### Computed mean nearest-neighbour distance, electron affinity and ionisation energy of films that contain arsenic

Using CP2K and PBE, we determined the mean nearest-neighbour distance, electron affinity and ionisation energy of 19 films that contain arsenic. The table summarizes these results.

| crystal | crystal structure | film | mean nearest-neighbour distance (Å) | electron affinity (eV) | ionisation energy (eV) |
|---|---|---|---|---|---|
| KSn2AsBr2(11-20) | P-6m2 | 8.3 Å | 2.9824 | 3.7 | 4.2 |
| GaInSbAs(010) | Pmm2 | 11.0 Å | 2.6442 | 4.2 | 4.3 |
| In2SbAs(110) | – | 9 Å, As at the surface | 2.7506 | 4.0 | 4.6 |
| Ga2SbAs(11-20) | R3m | 6.4 Å | 2.5398 | 4.6 | 4.7 |
| In3SbAsP(010) | Imm2 | 4.4 Å | 2.6199 | 3.8 | 4.8 |
| GaInAs2(11-20) | R3m | 8.3 Å | 2.5333 | 3.9 | 4.8 |
| InAs(110) | zinc blende | 10.9 Å | 2.6727 | 4.3 | 4.8 |
| Co2SbAsS2(001) | P2_1 | 11.5 Å | 2.2925 | 4.6 | 4.8 |
| Ta2AsP(010) | Imm2 | 3.4 Å | 2.4619 | 4.8 | 4.9 |
| Ga2AsN(11-20) | R3m | 5.4 Å | 2.0726 | 4.6 | 4.9 |
| AsP(11-20) | – | 9 Å, As at the surface | 2.3210 | 4.8 | 5.0 |
| ZnSnAsP(010) | Cc | 12.3 Å | 2.4568 | 4.4 | 5.0 |
| BAs(110) | zinc blende | 16.9 Å | 2.0682 | 4.5 | 5.0 |
| Ga5In3As2N10(11-20) | – | 8 Å, As at the surface | 1.9650 | 3.9 | 5.1 |
| GaInAsP(11-20) | P3m1 | 8.1 Å | 2.4615 | 3.8 | 5.1 |
| Ga2AsP(11-20) | R3m | 6.0 Å | 2.4031 | 4.8 | 5.2 |
| Cd2AsCl(11-20) | P3m1 | 6.7 Å | 2.5981 | 4.2 | 5.3 |
| Al2AsP(11-20) | R3m | 9.9 Å | 2.3865 | 4.6 | 5.5 |
| Cd2As2O7(110) | C2/m | 11.1 Å | 1.8240 | 5.5 | 7.3 |

The calculations placed Cd2As2O7(110) at the top of the range in ionisation energy, with 7.3 eV, and KSn2AsBr2(11-20) at the bottom, with 4.2 eV. The data showed a general tendency for the ionisation energy to be lower where the mean nearest-neighbour distance was larger. One deviation concerned Cd2AsCl(11-20) and Co2SbAsS2(001). Although Cd2AsCl(11-20) had the larger mean nearest-neighbour distance, with 2.5981 Å against 2.2925 Å, its ionisation energy (5.3 eV) was higher than that of Co2SbAsS2(001) (4.8 eV).